The table lists the volume per atom, band gap and density of 11 crystals of four elements, calculated with LDA in the unnamed code. The column of mean atomic mass derives from composition alone.

```
crystal     structure  volume per atom (Å³)  band gap (eV)  density (g/cm³)  mean atomic mass (u)
KHCO2            Cmcm                  12.4            3.9              2.3                    17
YNi2B2C        I4/mmm                  10.3            0.0              6.5                    40
Cs2NaAlF6        R-3m                  15.1            7.3              4.7                    43
InGaZnO4          R3m                  11.3            1.3              6.6                    45
Zn3Sb4O6F6      I-43m                  13.7            2.7              5.7                    47
SrCdSiS4         Ama2                  22.4            2.6              3.8                    51
BaMgAsF        P4/nmm                  21.7            1.5              4.9                    64
Cs2InAgCl6      Fm-3m                  26.5            0.6              4.4                    70
LaRuPO         P4/nmm                  16.5            0.0              7.2                    72
BaMgSbF        P4/nmm                  24.2            1.1              5.2                    76
Cs2AgBiBr6      Fm-3m                  33.2            0.9              5.3                   106
```

A higher mean atomic mass generally goes with a larger volume per atom. LaRuPO and SrCdSiS4 depart from this. LaRuPO has the higher mean atomic mass (72 u against 51 u), yet its volume per atom is smaller (16.5 Å³ against 22.4 Å³). Whether each of these crystals can be synthesised is not established by such calculations. Some of them exist only on paper.